**Calculated formation energy and volume per atom of crystals that contain silicon**

We look at the formation energy and volume per atom of 19 crystals that contain silicon. The numbers are calculated, not measured. The method is PBEsol, and the program is VASP. Mean atomic mass needs no calculation of the crystal. The formula fixes it.

```
crystal      structure  mean atomic mass (u)  formation energy (eV/atom)  volume per atom (Å³)
ZrSi3Ge4          Pmm2                 58.25                      0.2125                 23.01
NiPt3Si3Ge          Pm                100.10                     −0.6332                 14.51
NbAlSi2O8        I-4m2                 25.34                     −2.7919                  9.72
Si4GeSnC2           Pm                 40.96                      0.3409                 16.21
Ti2NbVPdSi3       Pmm2                 53.78                     −0.5375                 14.10
HfSi2SnO8          I-4                 40.11                     −2.7209                  9.69
VSi2BiO8         I-4m2                 37.01                     −2.1029                 10.97
ZrMo3Si8          C222                 50.31                     −0.5134                 13.98
NiIr2SiGe2        P3m1                102.75                     −0.1550                 14.07
Sc2ZnSi         P4/mmm                 45.84                     −0.5048                 17.56
ZrSi2N4         spinel                 29.06                     −1.1068                  9.99
Zn3Ni4Si3           Pm                 51.52                     −0.4243                 12.55
VNiRu2Si4           Pm                 53.01                     −0.5318                 13.02
TiSi3O8          P-43m                 21.68                     −2.1118                  8.24
TaNbSi4         P4/mmm                 64.37                     −0.5329                 14.44
Co3Ni4Si4         P3m1                 47.63                     −0.5006                 11.02
Si12Ge3C            Pm                 35.43                      0.1130                 19.09
BaNbIr6Si4      P6/mmm                124.66                     −0.4242                 16.19
PdPt3Si2Ge2         Pm                111.64                     −0.6167                 15.48
```

Crystals with a higher formation energy mostly have a larger volume per atom as well. This is a tendency, not a strict rule. One exception is Zn3Ni4Si3 against PdPt3Si2Ge2. Zn3Ni4Si3 has the higher formation energy (−0.4243 eV/atom against −0.6167 eV/atom). Yet its volume per atom is smaller: 12.55 Å³ against 15.48 Å³. Among the crystals that contain oxygen, 4 in all, the mean formation energy is −2.4319 eV/atom. Among the remaining ones it is −0.3877 eV/atom. For Sc2ZnSi and Co3Ni4Si4, the formation energy nearly matches, at −0.5048 eV/atom and −0.5006 eV/atom. The volume per atom clearly does not, at 17.56 Å³ and 11.02 Å³. The highest formation energy in the table is that of Si4GeSnC2. The lowest is that of NbAlSi2O8.